# Mean nearest-neighbour distance and density in crystals of two elements

The mean nearest-neighbour distance and density of 13 crystals of two elements follow. They were calculated with GPAW 26.7.0, using RPBE+D3.

```
crystal    structure  mean nearest-neighbour distance (Å)  density (g/cm³)
GeO2          rutile                               1.9038             5.94
Li3Sb       P6_3/mmc                               2.6728             3.11
AgCl       rock salt                               2.8155             5.33
CdS      zinc blende                               2.5457             4.72
InP             R-3m                               2.4055             4.61
InSe             R3m                               2.6782             5.33
LaB6           Pm-3m                               1.8553             4.73
AlAs     zinc blende                               2.4709             3.64
GaP      zinc blende                               2.3916             3.97
AlSb     zinc blende                               2.6801             4.17
AlP             R-3m                               2.3138             2.27
CdTe     zinc blende                               2.8419             5.64
GaSe        P6_3/mmc                               2.4764             4.84
```

Sorting by mean nearest-neighbour distance gives no clear order in the density. For the 3 crystals that contain aluminium, the density averages 3.36 g/cm³. The remaining crystals average 4.82 g/cm³.